The table lists the maximum shift of a host atom, outward shift of the neighbours and defect formation energy of 7 oxygen vacancies, which I calculated with PBE in Quantum ESPRESSO.

```
crystal   crystal structure                                                                              defect  max. shift of a host atom (Å)  mean outward shift of neighbours (Å)  defect formation energy (eV)
Mg3ZnO4               Pm-3m                                          O vacancy (next to 6 Mg), cell of 31 atoms                           0.02                                  0.02                          6.59
BaZrO3                 Cmmm  O vacancy (site 1 of 2), +1.2% biaxial strain in the (110) plane, cell of 29 atoms                           0.06                                  0.04                          6.48
LaAlO3               I4/mcm                                           O vacancy (site 2 of 2), cell of 39 atoms                           0.03                                  0.00                          6.14
MgZnO2                 R-3m                                                         O vacancy, cell of 27 atoms                           0.25                                 -0.07                          4.87
Mn3Zn2O8             P6_3mc                                 O vacancy (next to 3 Mn and 1 Zn), cell of 25 atoms                           0.49                                  0.17                          4.39
InAgO2                 R-3m                                                         O vacancy, cell of 27 atoms                           0.48                                 -0.14                          2.87
CuO                P4_2/mmc                                                         O vacancy, cell of 31 atoms                           0.15                                 -0.15                          0.72
```

Of all entries, the O vacancy in Mn3Zn2O8 shows the largest maximum shift of a host atom, at 0.49 Å, while the smallest maximum shift of a host atom belongs to the O vacancy in Mg3ZnO4, at 0.02 Å. Broadly, the maximum shift of a host atom falls as the defect formation energy rises across the table, though not in every case. This does not hold for the O vacancy in Mn3Zn2O8 and the O vacancy in CuO. With 4.39 eV against 0.72 eV, the O vacancy in Mn3Zn2O8 has the higher defect formation energy, yet its maximum shift of a host atom is larger: 0.49 Å against 0.15 Å. Each defect is neutral, and its energy assumes that atoms are exchanged with the pure elements.